The lattice parameter c and minimum optical phonon frequency of crystals of space group P31m

Listed below are 7 crystals of space group P31m with their lattice parameter c and minimum optical phonon frequency, each worked out in MACE 0.3.16 with MACE-MPA-0+D3(BJ).

```
crystal      c (Å)  min. optical phonon at Γ (cm⁻¹)
Si3Ge6SnPb2  6.934                             58.7
Al5InP6      6.409                             83.3
Hf3Se5S      5.977                             53.9
B6Sb5N       5.787                             95.6
B6As5N       5.431                            147.5
Al3GaIn2N6   5.339                            134.3
MgZn5O6      5.263                             97.4
```

No crystal here goes above the minimum optical phonon frequency of B6As5N, which is 147.5 cm⁻¹, or below that of Hf3Se5S, which is 53.9 cm⁻¹. A larger lattice parameter c mostly goes with a lower minimum optical phonon frequency in this table, although the trend is not strict. B6As5N goes against this: its lattice parameter c is larger than that of MgZn5O6 (5.431 Å against 5.263 Å), yet its minimum optical phonon frequency is higher (147.5 cm⁻¹ against 97.4 cm⁻¹).